Below you find the band gaps for 11 crystals of space group P2/c that contain oxygen. The numbers are calculated values. We used HSEsol in VASP. The crystal structures were relaxed beforehand with a different method, PBEsol. Mean atomic mass comes straight from the chemical formula, not from the calculations.

| crystal | mean atomic mass (u) | band gap (eV) |
|---|---|---|
| ScTaO4 | 48.3 | 5.68 |
| YTaO4 | 55.6 | 5.53 |
| TaInO4 | 60.0 | 5.19 |
| TaAlO4 | 45.3 | 5.16 |
| ScNbO4 | 33.6 | 5.12 |
| YNbO4 | 41.0 | 4.90 |
| LuNbO4 | 55.3 | 4.89 |
| LaNbO4 | 49.3 | 4.87 |
| HfTiO4 | 48.4 | 4.43 |
| NiWO4 | 51.1 | 3.03 |
| NbSnO4 | 45.9 | 0.00 |

The band gap spans a range from 0.00 eV for NbSnO4 to 5.68 eV for ScTaO4. Sort the crystals by the mean atomic mass, and the band gap shows no clear pattern. Going down a group gives the series ScNbO4 5.12 eV, YNbO4 4.90 eV, LaNbO4 4.87 eV. The band gap falls from each member to the next.